## Calculated electron affinity, ionisation energy and band gap of films with (010) faces

Table 1 gives calculated values of electron affinity, ionisation energy and band gap for 13 films with (010) faces. The calculations used PBE+D3 and were run in CP2K 2026.2. The atomic positions and cell shapes had been optimised with PBE in advance.

| crystal | crystal structure | film | electron affinity (eV) | ionisation energy (eV) | band gap (eV) |
|---|---|---|---|---|---|
| KSb(010) | P2_1/c | 7.1 Å | 2.915 | 3.130 | 0.215 |
| BaSeS(010) | Cc | 7.4 Å | 2.785 | 3.745 | 0.960 |
| Al5Ga5In5Sb6As9(010) | – | 10 Å, Sb at the surface | 4.063 | 4.339 | 0.276 |
| AlGa3Bi2As2(010) | Cm | 10.8 Å | 4.071 | 4.515 | 0.444 |
| CuSbS2(010) | Pnma | 7.7 Å | 4.339 | 5.082 | 0.743 |
| Al2Ga2InAs5(010) | Cm | 8.2 Å | 3.952 | 5.126 | 1.174 |
| GaInAsP(010) | Cm | 6.2 Å | 4.362 | 5.410 | 1.048 |
| Cd3HgSe2S2(010) | Cm | 10.8 Å | 4.523 | 5.713 | 1.190 |
| GaInS3(010) | Cm | 5.8 Å | 4.352 | 6.221 | 1.869 |
| Ag2O3(010) | Fdd2 | 12.9 Å | 6.737 | 6.928 | 0.191 |
| BaCa2F6(010) | Immm | 5.8 Å | 2.001 | 6.988 | 4.987 |
| SiO2(010) | Pna2_1 | 14.3 Å | 4.042 | 8.123 | 4.081 |
| SiCO4(010) | Cc | 11.7 Å | 5.443 | 8.450 | 3.007 |

At 8.450 eV, the ionisation energy of SiCO4(010) is the highest in the set. At 3.130 eV, that of KSb(010) is the lowest. In most cases, a larger band gap goes with a higher ionisation energy. One exception concerns BaSeS(010) and Ag2O3(010). Of the two, BaSeS(010) has the larger band gap, at 0.960 eV compared with 0.191 eV. Its ionisation energy of 3.745 eV is nevertheless lower than the 6.928 eV found for Ag2O3(010). The mean ionisation energy is 7.834 eV over the 3 crystals that contain oxygen. Over all other crystals it is 5.027 eV.